## Computed lattice parameter a and minimum optical phonon frequency of selected crystals of space group P3m1 that contain arsenic

Listed below are the calculated lattice parameter a and minimum optical phonon frequency of 15 crystals of space group P3m1 that contain arsenic. The calculations were done with PBE+D3(BJ) in GPAW.

| crystal | a (Å) | min. optical phonon at Γ (cm⁻¹) |
|---|---|---|
| RhAsI | 3.78 | 98.2 |
| ZrAsBr | 3.76 | 95.3 |
| HfAsI | 3.86 | 77.5 |
| Ga2AsP | 3.94 | 61.6 |
| GaAlAs2 | 4.01 | 59.4 |
| GaInAsP | 4.08 | 50.1 |
| AlGaSbAs | 4.16 | 47.4 |
| MgZnAsCl | 4.14 | 43.1 |
| In2AsP | 4.23 | 42.1 |
| Ga2SbAs | 4.17 | 40.4 |
| MgZnAsI | 4.19 | 29.1 |
| ZnCdAsI | 4.22 | 27.5 |
| Cd2AsI | 4.49 | 26.6 |
| ZnHgAsI | 4.23 | 17.4 |
| CaZnAsI | 4.26 | -31.4 |

At the two ends of the range in minimum optical phonon frequency are RhAsI, with 98.2 cm⁻¹, and CaZnAsI, with -31.4 cm⁻¹. In most cases, a larger lattice parameter a goes together with a lower minimum optical phonon frequency. In2AsP is an exception to this trend: its lattice parameter a is larger than that of MgZnAsI (4.23 Å against 4.19 Å), yet its minimum optical phonon frequency is higher (42.1 cm⁻¹ against 29.1 cm⁻¹). When reading the phonon frequencies, treat any negative value as an imaginary frequency. A structure that shows one is not stable in this form.